Ionisation energy, mean nearest-neighbour distance and electron affinity of films that contain phosphorus

A table of 9 films that contain phosphorus is given below, with the ionisation energy, mean nearest-neighbour distance and electron affinity of each. These quantities were computed with r2SCAN+D3(BJ)-ATM, and the unnamed code was used for the calculations.

\begin{tabular}{lrrrrr}
\hline
crystal & crystal structure & film & ionisation energy (eV) & mean nearest-neighbour distance (Å) & electron affinity (eV) \\
\hline
BaNaP(10-10) & P-62m & 20.4 Å & 2.34 & 3.0596 & 1.5 \\
La5As4P(010) & Immm & 12.2 Å & 3.79 & 3.0162 & 3.7 \\
CsCd4P3(11-20) & R-3m & 8.7 Å & 4.16 & 2.6870 & 3.3 \\
Sr2ZnAsP(110) & Cmc2\_1 & 16.3 Å & 2.73 & 2.6467 & 1.7 \\
Nb2AsP(010) & Pc & 14.3 Å & 4.09 & 2.5210 & 4.0 \\
SrCaZn4P4(010) & C2/m & 4.0 Å & 4.42 & 2.4513 & 2.5 \\
Ga2SbP(11-20) & R3m & 8.3 Å & 5.07 & 2.4129 & 3.9 \\
Al6As5P(10-10) & P31m & 6.0 Å & 5.78 & 2.4058 & 4.4 \\
AlGa3As2P2(010) & Cm & 9.8 Å & 5.46 & 2.3599 & 4.3 \\
\hline
\end{tabular}

Of all crystals in the table, BaNaP(10-10) has the largest mean nearest-neighbour distance, 3.0596 Å, while AlGa3As2P2(010) has the smallest mean nearest-neighbour distance, 2.3599 Å. In general, the ionisation energy tends to be lower where the mean nearest-neighbour distance is larger. This is a tendency, not a strict rule. An exception to this tendency is formed by La5As4P(010) and Sr2ZnAsP(110). The mean nearest-neighbour distance of La5As4P(010) is larger (3.0162 Å against 2.6467 Å), yet its ionisation energy (3.79 eV) is higher than that of Sr2ZnAsP(110) (2.73 eV).